Table lists 17 crystals of space group P3m1 with densities of states near the Fermi level, calculated with r2SCAN in VASP 6.6.1. Note on mean atomic mass: derived from the formula only.

| crystal | mean atomic mass (u) | DOS within 0.2 eV of the Fermi level (states/eV per atom) |
|---|---|---|
| TiMoSiC3 | 34.7 | 0.397 |
| ZnCuO2 | 40.2 | 0.665 |
| VMoP2 | 52.2 | 0.525 |
| Ru2Mo2P3C | 62.4 | 0.601 |
| TaCrCN | 64.7 | 0.490 |
| HfTiPC | 67.3 | 0.545 |
| Zn3TeSeS | 72.5 | 0.187 |
| Zr2Hf2CN3 | 74.2 | 0.245 |
| VW3N4 | 82.3 | 0.609 |
| Ta3NbN4 | 86.5 | 0.193 |
| CoNi2Ir3Si3 | 93.0 | 0.485 |
| Ni2AuPtSi2 | 94.3 | 0.368 |
| CoPtMo2 | 111.5 | 0.849 |
| LaY | 113.9 | 1.498 |
| TiW | 115.9 | 1.233 |
| InNiAuSn | 122.3 | 0.483 |
| Ga2InBi2Sb | 132.3 | 0.045 |

The highest density of states near the Fermi level belongs to LaY (1.498 states/eV per atom) and the lowest to Ga2InBi2Sb (0.045 states/eV per atom). The table gives no clear link between density of states near the Fermi level and mean atomic mass. TaCrCN and InNiAuSn: nearly equal density of states near the Fermi level (0.490 states/eV per atom, 0.483 states/eV per atom), clearly different mean atomic mass (64.7 u, 122.3 u).